Calculated ionisation energy and band gap of films with (11-20) faces that contain arsenic

We look at 10 films with (11-20) faces that contain arsenic. The table gives their ionisation energy and band gap. The values were calculated in VASP with r2SCAN+rVV10. Before these calculations, the structures had been relaxed with PBEsol.

| crystal | crystal structure | film | ionisation energy (eV) | band gap (eV) |
|---|---|---|---|---|
| Ga2In2AsP2N(11-20) | – | 8 Å, N at the surface | 5.40 | 1.3 |
| GaInAsP(11-20) | – | 8 Å, As at the surface | 5.45 | 1.7 |
| AlIn2Sb2As(11-20) | P3m1 | 8.9 Å | 5.06 | 1.1 |
| Ga4AsPN2(11-20) | – | 7 Å, P at the surface | 5.29 | 0.9 |
| Ga2AsN(11-20) | – | 7 Å, As at the surface | 5.16 | 0.8 |
| Ga2In2SbAsP2(11-20) | – | 8 Å, Sb at the surface | 5.25 | 1.5 |
| Al3Ga2AsP4(11-20) | R3m | 7.8 Å | 5.78 | 1.5 |
| Ga4SbAsN2(11-20) | – | 7 Å, Sb at the surface | 4.90 | 0.8 |
| AlGaInAs3(11-20) | P3m1 | 4.1 Å | 5.56 | 1.9 |
| In3As2P(11-20) | P3m1 | 8.5 Å | 5.26 | 1.3 |

Al3Ga2AsP4(11-20) has the highest ionisation energy in the table, 5.78 eV. The lowest ionisation energy belongs to Ga4SbAsN2(11-20), with 4.90 eV. As a rule, the ionisation energy is higher in the crystals whose band gap is larger. The rule is not strict. Not every pair follows the trend. Take Ga2In2SbAsP2(11-20) and Ga2In2AsP2N(11-20), with a band gap of 1.5 eV and 1.3 eV. The ionisation energy values are 5.25 eV and 5.40 eV. So the ionisation energy of Ga2In2SbAsP2(11-20) is lower, against the trend. 3 crystals in the table contain antimony. Their mean ionisation energy is 5.07 eV. The other crystals have a mean ionisation energy of 5.41 eV.